The density of states near the Fermi level and work function in this table were calculated for 6 films with (100) faces that contain boron with LDA. The calculations were run in GPAW. The crystal structures had been relaxed with PBEsol before these calculations.

<table>
<tr><th>crystal</th><th>crystal structure</th><th>film</th><th>DOS within 0.2 eV of the Fermi level (states/eV per atom)</th><th>work function (eV)</th></tr>
<tr><td>Nb3B2(100)</td><td>P4/mbm</td><td>6.2 Å</td><td>0.85</td><td>4.19</td></tr>
<tr><td>V3B4(100)</td><td>Immm</td><td>5.9 Å</td><td>0.54</td><td>4.89</td></tr>
<tr><td>CoNiB2(100)</td><td>P2_1/m</td><td>11.1 Å</td><td>0.59</td><td>5.41</td></tr>
<tr><td>Ca2SiGeB2P2(100)</td><td>–</td><td>8 Å, Si at the surface</td><td>0.25</td><td>3.97</td></tr>
<tr><td>Co2W2BAs(100)</td><td>Pmn2_1</td><td>6.8 Å</td><td>0.94</td><td>5.02</td></tr>
<tr><td>CaGeBP(100)</td><td>–</td><td>8 Å, Ge at the surface</td><td>0.27</td><td>3.93</td></tr>
</table>

CoNiB2(100) shows the largest work function in the table (5.41 eV), while the smallest belongs to CaGeBP(100) (3.93 eV). As a rule, though with some exceptions, the crystals with the higher densities of states near the Fermi level also have the larger work functions. Not every pair follows the pattern. For Nb3B2(100) and V3B4(100), the densities of states near the Fermi level are 0.85 states/eV per atom and 0.54 states/eV per atom, so Nb3B2(100) has the higher density of states near the Fermi level, yet the work functions are 4.19 eV and 4.89 eV, and the work function of Nb3B2(100) is the smaller one.